Densities of states near the Fermi level across crystals that contain aluminium

Below are 10 crystals that contain aluminium with their densities of states near the Fermi level, calculated with PBEsol using GPAW 26.7.0. The structures come from an earlier relaxation with LDA. Mean atomic masses were taken from the formulas rather than calculated.

```
crystal             mean atomic mass (u)  DOS within 0.2 eV of the Fermi level (states/eV per atom)
AlCuPt2 (P4/mmm)                   120.2                                                      0.181
Al3CoAu (P3m1)                      67.4                                                      0.231
Al2PdGe2 (P-3m1)                    61.1                                                      0.329
La2AlBiO6 (P4/mmm)                  61.0                                                      0.192
La2AlRuO6 (P4/mmm)                  50.2                                                      0.282
Al2PdSi2 (P-3m1)                    43.3                                                      0.303
AlCo (CsCl type)                    43.0                                                      0.373
Al2Co (Cmmm)                        37.6                                                      0.409
Al6NiCu (P-6m2)                     35.5                                                      0.496
TiAl2 (Cmmm)                        33.9                                                      0.430
```

Al6NiCu has the highest density of states near the Fermi level in the table, at 0.496 states/eV per atom. AlCuPt2 has the lowest density of states near the Fermi level, at 0.181 states/eV per atom. As a rule, a higher density of states near the Fermi level comes with a lower mean atomic mass here, with some exceptions. Al2PdGe2 and La2AlRuO6 are an exception. Al2PdGe2 has a higher density of states near the Fermi level than La2AlRuO6 (0.329 states/eV per atom and 0.282 states/eV per atom), but a higher mean atomic mass (61.1 u and 50.2 u).